**The density of states near the Fermi level, mean nearest-neighbour distance and work function of films with (10-10) faces**

We look at the density of states near the Fermi level, mean nearest-neighbour distance and work function of 11 films with (10-10) faces. The numbers are calculated, not measured. The method is PBEsol, and the program is the unnamed code.

| crystal | crystal structure | film | DOS within 0.2 eV of the Fermi level (states/eV per atom) | mean nearest-neighbour distance (Å) | work function (eV) |
|---|---|---|---|---|---|
| Nb2N(10-10) | P-31m | 4.6 Å | 0.71 | 2.046 | 3.631 |
| Zr3Ti3SiGe2(10-10) | P-62m | 18.2 Å | 0.79 | 2.646 | 3.645 |
| ScInTe2(10-10) | – | 11 Å, In at the surface | 0.36 | 2.871 | 3.771 |
| Ti2Ga(10-10) | P6_3/mmc | 15.5 Å | 1.41 | 2.592 | 3.924 |
| RhPb(10-10) | P6/mmm | 16.4 Å | 0.53 | 2.735 | 4.158 |
| Al3CoNi2(10-10) | P-3m1 | 7.0 Å | 0.59 | 2.372 | 4.492 |
| InNi3(10-10) | P6_3/mmc | 9.1 Å | 1.07 | 2.456 | 4.497 |
| TaMo3N4(10-10) | – | 7 Å, N at the surface | 0.57 | 2.112 | 4.630 |
| MoN(10-10) | P6_3/mmc | 7.4 Å | 0.60 | 2.104 | 4.810 |
| Ru(10-10) | – | 12 Å, Ru at the surface | 1.14 | 2.609 | 4.935 |
| Os(10-10) | hcp | 11.8 Å | 0.87 | 2.644 | 5.241 |

The density of states near the Fermi level and the work function show no clear relation in this table. Of all crystals in the table, Ti2Ga(10-10) has the highest density of states near the Fermi level, at 1.41 states/eV per atom. The lowest density of states near the Fermi level belongs to ScInTe2(10-10), at 0.36 states/eV per atom.